## Films with (100) faces: minimum direct gap, surface energy, ionisation energy and electron affinity

The table below lists 6 films with (100) faces with their minimum direct gap, surface energy, ionisation energy and electron affinity, all of them calculated with PBEsol in Quantum ESPRESSO 7.5.

```
crystal       crystal structure    film  minimum direct gap (eV)  surface energy (J/m²)  ionisation energy (eV)  electron affinity (eV)
HfO2(100)                rutile   7.2 Å                     4.04                    1.4                     7.6                     3.7
Ga3As2P(100)             Pmn2_1   7.9 Å                     1.21                    0.7                     5.1                     4.1
Ga2O3(100)                 C2/m   6.0 Å                     2.28                    0.6                     7.1                     4.9
MgZn3S4(100)             Pmn2_1   3.8 Å                     3.18                    0.4                     6.4                     3.2
TaBiTe4(100)             Pmn2_1   7.7 Å                     0.57                    0.3                     4.8                     4.3
RbGeCl3(100)             P2_1/m  10.9 Å                     3.74                    0.1                     5.9                     2.2
```

There is a tendency here: where the ionisation energy is higher, the minimum direct gap is usually larger too. The tendency does not hold for every pair. Ga2O3(100) has the higher ionisation energy (7.1 eV against 5.9 eV for RbGeCl3(100)), yet its minimum direct gap of 2.28 eV is smaller than that of RbGeCl3(100), at 3.74 eV. If you run down the column, HfO2(100) has the largest minimum direct gap at 4.04 eV, and TaBiTe4(100) has the smallest at 0.57 eV.